### Minimum direct gap, electron affinity and surface energy across films with (110) faces

For 10 films with (110) faces, we calculated the minimum direct gap, electron affinity and surface energy with PBE, using Quantum ESPRESSO, and collect the results here.

```
crystal         crystal structure    film  minimum direct gap (eV)  electron affinity (eV)  surface energy (J/m²)
HfSiO4(110)                 F-43m  11.7 Å                    0.767                     4.7                  1.511
ScAl2GaN4(110)               P4mm   4.3 Å                    1.071                     3.1                  0.958
GeO2(110)                  rutile  12.7 Å                    1.335                     6.5                  0.768
SrTe(110)               rock salt  11.9 Å                    1.428                     2.6                  0.579
TiO2(110)                I4_1/amd   6.7 Å                    2.214                     4.3                  1.199
SiS2(110)                   I-42d  10.0 Å                    2.494                     4.3                  0.558
CsKSnCl6(110)               F-43m  14.9 Å                    2.578                     4.7                  0.062
AgGaS2(110)                 I-42d   4.1 Å                    2.633                     3.9                  0.279
NaCl(110)               rock salt   6.0 Å                    4.012                     2.1                  0.337
RbNaTiF6(110)               F-43m   9.0 Å                    4.252                     4.1                  0.265
```

Of all entries, HfSiO4(110) has the highest surface energy, at 1.511 J/m², and CsKSnCl6(110) the lowest, at 0.062 J/m². Across the table, minimum direct gap and surface energy mostly move in opposite directions, a larger minimum direct gap usually meaning a lower surface energy. Despite a minimum direct gap of 2.214 eV, larger than the 1.335 eV of GeO2(110), TiO2(110) has a surface energy of 1.199 J/m², which is higher than the 0.768 J/m² of GeO2(110).